## The bulk modulus and volume per atom of crystals of two elements

The bulk modulus and volume per atom of 11 crystals of two elements were computed with PBEsol. VASP was used for all runs, and the table shows the results.

| crystal | bulk modulus (GPa) | volume per atom (Å³) |
|---|---|---|
| CuIr (P4/mmm) | 260 | 12.9 |
| Ru3Ge (Cu3Au type) | 277 | 13.6 |
| WMo (P4/nmm) | 304 | 15.5 |
| ScRh (CsCl type) | 154 | 16.2 |
| TaW3 (P4_2/mmc) | 291 | 16.4 |
| Li3Hg (Cu3Au type) | 27 | 17.1 |
| TiCl2 (fluorite) | 66 | 19.1 |
| PdSe2 (Pa-3) | 97 | 19.4 |
| MgZr (CsCl type) | 75 | 21.2 |
| BiSe3 (P4/mmm) | 67 | 25.2 |
| YSb (zinc blende) | 40 | 40.4 |

In general, a larger volume per atom goes with a lower bulk modulus. An exception to the trend: MgZr has a larger volume per atom than Li3Hg (21.2 Å³ against 17.1 Å³), but a higher bulk modulus (75 GPa against 27 GPa). Likewise, WMo and CuIr run against the tendency. For WMo, the volume per atom is 15.5 Å³ and the bulk modulus is 304 GPa. For CuIr, the values are 12.9 Å³ and 260 GPa. So WMo has the larger volume per atom but the higher bulk modulus.